For this exercise we computed the band gap and shortest interatomic distance of 9 crystals of two elements with PBE+D3(BJ), using the unnamed code, and collected the results in the following table.

```
crystal               band gap (eV)  shortest distance (Å)
SnSe (GeS type)                0.46                  2.766
GaAs (rock salt)               0.00                  2.658
MoSe2 (2H-MoS2 type)           0.74                  2.526
GeS2 (2H-MoS2 type)            0.00                  2.502
BaH2 (P-3m1)                   0.71                  2.500
BeBr2 (CdCl2 type)             3.97                  2.422
MoS2 (2H-MoS2 type)            0.78                  2.400
HfS3 (P2_1/m)                  1.03                  2.096
MgH2 (CdCl2 type)              2.74                  1.959
```

As a rule, though not without exceptions, the crystals whose shortest interatomic distance is larger are those whose band gap is smaller. Contrary to this tendency, BeBr2 has a larger shortest interatomic distance than HfS3 (2.422 Å against 2.096 Å), while its band gap is larger (3.97 eV against 1.03 eV). Band gaps calculated with PBE+D3(BJ) are usually smaller than measured ones.